# Defect formation energy and outward shift of the neighbours across a set of palladium vacancies in crystals that contain palladium

For 10 palladium vacancies in crystals that contain palladium, we calculated the defect formation energy and outward shift of the neighbours with PBEsol in the unnamed plane-wave code, and the results are listed in the table.

```
crystal,crystal structure,defect,defect formation energy (eV),mean outward shift of neighbours (Å)
LuPd3,Cu3Au type,"Pd vacancy, cell of 31 atoms",0.66,-0.02
Fe4CoNi2Pd,Amm2,"Pd vacancy, cell of 31 atoms",1.79,-0.08
Pd2Si,Pnma,"Pd vacancy (4-fold site), cell of 23 atoms",1.75,-0.09
NiPd,C2/m,"Pd vacancy (next to 10 Ni and 2 Pd), cell of 23 atoms",1.90,-0.05
CoNiPd,P3m1,"Pd vacancy, cell of 26 atoms",1.42,-0.03
MnPd2,Pnma,"Pd vacancy (site 1 of 2), cell of 23 atoms",1.62,-0.04
LaPd5,P6/mmm,"Pd vacancy (8-fold site), cell of 35 atoms",0.86,-0.10
Pd,I4/mmm,"Pd vacancy, +1% biaxial strain in the (001) plane, cell of 26 atoms",1.51,-0.04
PdTe2,CdI2 type,"Pd vacancy, cell of 26 atoms",0.60,0.17
Mg4Pd3,R-3,"Pd vacancy, cell of 27 atoms",0.17,0.00
```

Of all the crystals listed, the Pd vacancy in NiPd has the highest defect formation energy (1.90 eV) and the Pd vacancy in Mg4Pd3 the lowest (0.17 eV). Here outward shift of the neighbours and defect formation energy tend to go in opposite directions: where the outward shift of the neighbours is larger, the defect formation energy is mostly lower.

The Pd vacancy in NiPd and the Pd vacancy in LaPd5 run against this: the Pd vacancy in NiPd has the larger outward shift of the neighbours (-0.05 Å against -0.10 Å), yet its defect formation energy is higher (1.90 eV against 0.86 eV). Averaged over the 3 crystals that contain nickel, the defect formation energy is 1.70 eV, compared with 1.02 eV for the remaining ones. The defect energies assume neutral defects and atoms exchanged with the pure elements.